A table of crystals that contain mercury with volume per atom and density

The volume per atom and density below are computed values. We got them with PET-OMat-S in UPET, for 19 crystals that contain mercury. One column doesn't come from the calculations: the mean atomic mass. You get that from the formula.

```
crystal      structure  mean atomic mass (u)  volume per atom (Å³)  density (g/cm³)
Sc6AlHgC2       P4/mmm                  52.1                  18.5            4.673
NaAlHg2S4        I-42m                  72.4                  25.0            4.802
Mg4Hg4Se3S5        R3m                  81.0                  26.4            5.098
ZnHgSeS           P3m1                  94.3                  25.2            6.203
TiVHg             I4mm                  99.8                  17.2            9.645
Cd2HgSe2S         P3m1                 102.6                  28.9            5.893
GaAgHg2Se3S         Cm                 106.0                  27.2            6.458
HgPbS2          I4/mcm                 118.0                  23.5            8.326
HgPb3S4           R-3m                 118.8                  25.6            7.698
K2Hg3Ge2Te8         C2                 123.1                  38.9            5.253
CdHgTeSe            Pm                 129.9                  33.5            6.448
Ba3Hg3As2P         P-6                 132.7                  29.7            7.431
HgSe          wurtzite                 139.8                  30.9            7.519
ErYCdHg          F-43m                 142.3                  25.7            9.182
Hg3Te2Se         I-4m2                 156.0                  34.8            7.437
HgTe            P6_422                 164.1                  32.8            8.300
HgPb3Te4          R-3m                 166.6                  33.8            8.176
Eu2HgBi        Heusler                 178.4                  31.8            9.319
HgPbBi2         P4/mmm                 206.4                  30.3           11.325
```

The volume per atom runs from 17.2 Å³ for TiVHg up to 38.9 Å³ for K2Hg3Ge2Te8. Put the mean atomic mass next to the volume per atom. Mostly, when one goes up, so does the other. Here's an exception. The mean atomic mass of HgPbBi2, 206.4 u, is higher than the 123.1 u of K2Hg3Ge2Te8. Even so, the volume per atom of HgPbBi2 is smaller: 30.3 Å³, where K2Hg3Ge2Te8 has 38.9 Å³. One thing to keep in mind. These calculations do not tell us whether every one of these crystals can be made. Some exist only on paper.